### Crystals of three elements: minimum direct gaps

For 7 crystals of three elements, the minimum direct gaps were calculated in VASP at the mBEEF level and are listed in the table. Structure relaxation was done earlier, with HSE06+D3. The mean atomic mass is not a calculated result. It follows from the formula.

<table>
<tr><th>crystal</th><th>minimum direct gap (eV)</th><th>mean atomic mass (u)</th></tr>
<tr><td>ZnH6C2 (P2_1/c)</td><td>5.157</td><td>10.6</td></tr>
<tr><td>HgH6C2 (P2_1/c)</td><td>4.878</td><td>25.6</td></tr>
<tr><td>MgH6C2 (P2_1/c)</td><td>4.627</td><td>6.0</td></tr>
<tr><td>FeC5O5 (C2/c)</td><td>3.845</td><td>17.8</td></tr>
<tr><td>H3SeC4 (P2_1/c)</td><td>2.731</td><td>16.3</td></tr>
<tr><td>V2Pd3S8 (P-3m1)</td><td>1.803</td><td>52.1</td></tr>
<tr><td>Mo4Se7S (R3m)</td><td>1.519</td><td>80.7</td></tr>
</table>

The largest minimum direct gap in the table belongs to ZnH6C2 (5.157 eV), the smallest to Mo4Se7S (1.519 eV). Crystals with a higher mean atomic mass mostly have a smaller minimum direct gap. HgH6C2 goes against this tendency. Its mean atomic mass is higher than that of H3SeC4 (25.6 u against 16.3 u), yet its minimum direct gap is larger (4.878 eV against 2.731 eV). Crystals that contain hydrogen (4 of them) average 4.348 eV in minimum direct gap, compared with 2.389 eV for the remaining entries.